Here 13 crystals that contain antimony are listed with volume per atom and density. These values were calculated in the unnamed code with PBE. The mean atomic mass is taken from the formula, not from the calculations.

| crystal | volume per atom (Å³) | mean atomic mass (u) | density (g/cm³) |
|---|---|---|---|
| AuSb (CsCl type) | 22.7 | 159.4 | 11.65 |
| AlGa3Sb4 (I-42m) | 30.0 | 90.4 | 5.00 |
| SrMgTa3Sb (P2/m) | 24.3 | 129.4 | 8.84 |
| GeSb3O2 (P4/mmm) | 22.9 | 78.3 | 5.68 |
| SiSb2 (P4_2/nmc) | 28.0 | 90.5 | 5.37 |
| Sb2Br3 (R-3m) | 35.2 | 96.6 | 4.56 |
| Ge2Sb (I4_1/amd) | 23.0 | 89.0 | 6.43 |
| SbC (rock salt) | 14.7 | 66.9 | 7.58 |
| GaRe2Sb3 (P6/mmm) | 20.6 | 134.6 | 10.83 |
| GaBi2Sb3S (P-62m) | 27.3 | 126.4 | 7.68 |
| GaSb (zinc blende) | 30.0 | 95.7 | 5.30 |
| SbSe2 (CdI2 type) | 28.8 | 93.2 | 5.37 |
| RhSb (zinc blende) | 25.7 | 112.3 | 7.25 |

The density is highest for AuSb (11.65 g/cm³). It is lowest for Sb2Br3 (4.56 g/cm³). The table shows a tendency. As the density grows, the volume per atom mostly falls. One exception is GaBi2Sb3S. Its density of 7.68 g/cm³ exceeds the 5.68 g/cm³ of GeSb3O2. Its volume per atom, 27.3 Å³, is nevertheless larger than the 22.9 Å³ of GeSb3O2. GaBi2Sb3S gives each atom more room than GeSb3O2 does. Its density is nevertheless higher. Heavier atoms account for this, with 126.4 u for GaBi2Sb3S and 78.3 u for GeSb3O2. Mass per atom divided by volume per atom gives the density. The comparison of AuSb with SbC gives one more exception. The density is 11.65 g/cm³ for AuSb and 7.58 g/cm³ for SbC, so AuSb has the higher value. The volume per atom is 22.7 Å³ for AuSb and 14.7 Å³ for SbC, which makes it larger for AuSb. Density is mean atomic mass over volume per atom. For AuSb the volume per atom is larger than for SbC. Its mean atomic mass is also larger, 159.4 u against 66.9 u. The heavier atoms make AuSb the denser of the two. For SbC the density is 7.58 g/cm³, close to the 7.68 g/cm³ of GaBi2Sb3S. The volume per atom of SbC, 14.7 Å³, differs clearly from the 27.3 Å³ of GaBi2Sb3S.